The following table gives 11 crystals that contain barium together with their minimum direct gaps, as obtained from WC calculations run in FLEUR MaX-R8.1. The structures themselves come from an earlier relaxation with r2SCAN, not from the method used for the properties. The mean atomic mass in the table is not a calculated result. It follows directly from the chemical formula.

| crystal | mean atomic mass (u) | minimum direct gap (eV) |
|---|---|---|
| Ba2HfPbO6 (P4/mmm) | 75.6 | 0.742 |
| BaSr2Hf3O9 (P-3m1) | 66.1 | 3.818 |
| BaMgAsF (P4/nmm) | 63.9 | 1.514 |
| Ba2ZrO4 (I4/mmm) | 61.4 | 3.188 |
| Ba3Zr2O7 (I4/mmm) | 58.9 | 3.246 |
| BaO2 (I4/mmm) | 56.4 | 2.131 |
| BaTi2PbO6 (P4mm) | 53.6 | 2.141 |
| Ba2Ti3PbO9 (P-3m1) | 51.3 | 2.059 |
| BaCaZr2O6 (Fm-3m) | 45.6 | 3.210 |
| Ba2SrTi3O9 (P-3m1) | 43.3 | 1.951 |
| BaCaTi2O6 (P4/mmm) | 36.9 | 2.038 |

If you compare the mean atomic mass with the minimum direct gap crystal by crystal, no clear trend appears.